Calculated maximum atomic spin moment, distance to the site's neighbours and change in volume per atom of copper-doped crystals that contain oxygen

Listed in the table are the maximum atomic spin moment, distance to the site's neighbours and change in volume per atom of 8 copper-doped crystals that contain oxygen, computed with PBEsol using the VASP 6.6.1 code.

```
crystal    crystal structure                                                              defect  max. spin moment of an atom (μB)  mean distance to neighbours (Å)  change in volume (%)
Co5O8                  F-43m                                          Cu-doped, cell of 26 atoms                             2.525                           1.9221                  0.31
Mg2ZnO3                P-6m2                                          Cu-doped, cell of 48 atoms                             0.598                           2.0565                 -0.02
MgZnSiO4                Imma                                          Cu-doped, cell of 28 atoms                             0.594                           2.0901                 -0.19
MgZnCdO3                P3m1  Cu-doped, −1% biaxial strain in the (0001) plane, cell of 24 atoms                             0.571                           2.1347                  0.10
MgZn3O4                   Pm                                          Cu-doped, cell of 32 atoms                             0.558                           1.9800                 -0.21
MgZn2CdO4               P3m1                                          Cu-doped, cell of 32 atoms                             0.554                           1.9923                 -0.22
ZnO                 wurtzite                                          Cu-doped, cell of 36 atoms                             0.552                           1.9806                 -0.18
BaNiO3                P6_3mc                                          Cu-doped, cell of 30 atoms                             0.372                           1.9319                  0.38
```

Of all the crystals in the table, Cu-doped Co5O8 has the largest maximum atomic spin moment, at 2.525 μB, and Cu-doped BaNiO3 the smallest maximum atomic spin moment, at 0.372 μB. We looked for a connection between distance to the site's neighbours and maximum atomic spin moment in these data but found none that is clear.